The table below lists 9 crystals of space group C2/m that contain sulfur with their mean nearest-neighbour distance and density, all of them calculated with PET-OMAD-S in UPET.

\begin{tabular}{lrr}
\hline
crystal & mean nearest-neighbour distance (Å) & density (g/cm³) \\
\hline
ZnCuS2 & 2.309 & 5.0 \\
CdCuS2 & 2.362 & 5.4 \\
ScTaPb2S6 & 2.527 & 6.2 \\
ZrHfSn2S8 & 2.544 & 4.6 \\
InCdS2Br & 2.626 & 5.2 \\
Ge6Te3Se2S & 2.784 & 6.0 \\
Sb4Te3S3 & 2.786 & 5.8 \\
Sn6Te3Se2S & 2.975 & 6.3 \\
Pb6Te3Se2S & 3.053 & 8.3 \\
\hline
\end{tabular}

Looking across the table, a higher density tends to come with a larger mean nearest-neighbour distance. Compare CdCuS2 with ZrHfSn2S8. The density is higher for CdCuS2 (5.4 g/cm³ against 4.6 g/cm³), but the mean nearest-neighbour distance of CdCuS2 is smaller (2.362 Å against 2.544 Å).